We calculated the band gap and mean nearest-neighbour distance of 13 crystals of space group Pm with PBEsol+D3 in SIESTA 5.4.2. The results are collected in the table. The mean atomic mass is not a calculated result but follows directly from the formula.

```
crystal       band gap (eV)  mean nearest-neighbour distance (Å)  mean atomic mass (u)
GaInSbP               0.000                                 2.52                    84
In4As2PN              0.000                                 2.38                    82
Sb4Te5S               0.000                                 2.93                   116
Bi2Sb2Te3Se3          0.180                                 2.92                   128
AlGaIn2As4            0.217                                 2.50                    78
Cd2HgTe3              0.320                                 2.79                   135
Ge3Sn3N8              0.475                                 1.91                    49
SnH5CI2BrN2           0.733                                 1.65                    41
MgZn2CdO4             0.863                                 1.98                    41
ZnCd2Te3              0.931                                 2.70                   112
SnH5CIBr2N2           1.094                                 1.61                    38
Mg3Zn5O8              1.682                                 1.96                    33
Si3Ge3N8              3.244                                 1.77                    30
```

Crystals with a higher mean atomic mass mostly have a larger mean nearest-neighbour distance as well. SnH5CI2BrN2 does not follow this tendency: its mean atomic mass is higher than that of Mg3Zn5O8 (41 u compared with 33 u), yet its mean nearest-neighbour distance is smaller (1.65 Å compared with 1.96 Å). Of the crystals listed, Sb4Te5S has the largest mean nearest-neighbour distance (2.93 Å) and SnH5CIBr2N2 the smallest (1.61 Å).

With PBEsol+D3, calculated band gaps tend to fall below the measured values.